The values of substitution energy, change in volume per atom, distance to the site's neighbours and maximum gap near the Fermi level in the table come from PBEsol calculations in the unnamed plane-wave code on 9 gallium-doped crystals.

```
crystal    crystal structure                      defect  substitution energy (eV)  change in volume (%)  mean distance to neighbours (Å)  max. gap near the Fermi level (eV)
YScSi2O7                  C2  Ga-doped, cell of 33 atoms                       5.7                 2.042                            1.824                                 4.7
SiGe3O8                 C2/m  Ga-doped, cell of 48 atoms                       4.2                 1.793                            1.943                                 2.2
MgZn4CdO6                 Cm  Ga-doped, cell of 24 atoms                      -0.3                 0.820                            1.902                                 0.6
HfSiC2                  P3m1  Ga-doped, cell of 72 atoms                       1.8                 0.385                            2.108                                 1.0
La2Ti2O7              Cmc2_1  Ga-doped, cell of 44 atoms                       6.1                -0.058                            1.963                                 2.7
MgCoGeO4                Imma  Ga-doped, cell of 28 atoms                      -0.3                -0.292                            2.003                                 0.6
ZrO2                  P2_1/c  Ga-doped, cell of 24 atoms                       7.7                -0.889                            2.142                                 3.5
Ge2SnO6                 C2/c  Ga-doped, cell of 36 atoms                       1.7                -0.929                            1.998                                 2.5
Ba2In2O5                Ima2  Ga-doped, cell of 36 atoms                      -0.4                -1.921                            2.123                                 1.1
```

Where the change in volume per atom is larger, the distance to the site's neighbours is usually smaller. One exception involves Ga-doped HfSiC2 and Ga-doped Ge2SnO6. The change in volume per atom of Ga-doped HfSiC2 is larger (0.385 % against -0.929 %), but its distance to the site's neighbours is larger (2.108 Å against 1.998 Å).